### Calculated values of mean nearest-neighbour distance and surface energy: films with (100) faces

The following values of mean nearest-neighbour distance and surface energy for 17 films with (100) faces are calculated, not measured. The calculations used MACE-MPA-0 as implemented in MACE.

```
crystal           crystal structure    film  mean nearest-neighbour distance (Å)  surface energy (J/m²)
ZrHfCN(100)                  Pmn2_1   8.1 Å                               2.1870                  2.686
TiNiSi(100)                  P4/nmm   7.2 Å                               2.3868                  2.328
LaCo2B2(100)                 I4/mmm   7.1 Å                               2.1430                  1.893
ZrNiSi2(100)                 Pmn2_1   5.8 Å                               2.4331                  1.572
SiC(100)                       Pmma   7.5 Å                               1.7711                  1.571
Zr4CoAu(100)                   I422  10.0 Å                               2.6597                  1.561
TiWSi2Ge2(100)                   C2   8.3 Å                               2.5548                  1.505
Ni2CuSn(100)                   Ama2   8.5 Å                               2.5563                  1.190
La2AlGa3Ni2(100)               Cmmm   6.4 Å                               2.5908                  1.114
LaNiBP(100)                  P4/nmm   8.1 Å                               2.1652                  1.029
NbVO4(100)                  P-42_1m   9.4 Å                               1.9312                  0.924
SnSiO4(100)                     I-4  10.5 Å                               1.7050                  0.698
SiO2(100)                  P4_12_12   5.1 Å                               1.6394                  0.662
LaLuO3(100)                  P2_1/m  11.9 Å                               2.2240                  0.626
BaCdPF(100)                  P4/nmm  13.1 Å                               2.6194                  0.606
BaLi2Si(100)                   Pmmn   9.3 Å                               2.7759                  0.537
Ga2InSbP2(100)                I-4m2   8.2 Å                               2.4598                  0.504
```

BaLi2Si(100) has the largest mean nearest-neighbour distance in the table, at 2.7759 Å, while SiO2(100) has the smallest, at 1.6394 Å. Within this set, the mean nearest-neighbour distance and the surface energy vary largely independently of each other. The mean nearest-neighbour distance of ZrNiSi2(100), 2.4331 Å, is close to that of Ga2InSbP2(100), 2.4598 Å. Their surface energy, however, is quite different, at 1.572 J/m² and 0.504 J/m².